**Computed density, transverse speed of sound and shear modulus across crystals that contain carbon**

The table lists the density, transverse speed of sound and shear modulus of 7 crystals that contain carbon, calculated with vdW-DF-cx in SIESTA.

| crystal | structure | density (g/cm³) | transverse speed of sound (km/s) | shear modulus (GPa) |
|---|---|---|---|---|
| SiC | P6_3mc | 3.15 | 7.7 | 188.0 |
| SiC | wurtzite | 3.15 | 7.7 | 187.3 |
| SiC | zinc blende | 3.15 | 7.7 | 186.6 |
| SiSnC2 | P-4m2 | 5.36 | 4.7 | 118.1 |
| SnC | zinc blende | 6.57 | 3.5 | 80.0 |
| HfSnC2 | P-4m2 | 8.21 | 2.4 | 47.0 |
| HfSiC2 | P-4m2 | 7.29 | 2.4 | 41.0 |

The highest shear modulus in the table belongs to SiC (P6_3mc) (188.0 GPa), the lowest to HfSiC2 (41.0 GPa). The shear modulus generally follows the transverse speed of sound: a higher transverse speed of sound mostly comes with a higher shear modulus. Averaged over the 3 crystals that contain tin, the shear modulus is 81.7 GPa, compared with 150.7 GPa for the rest.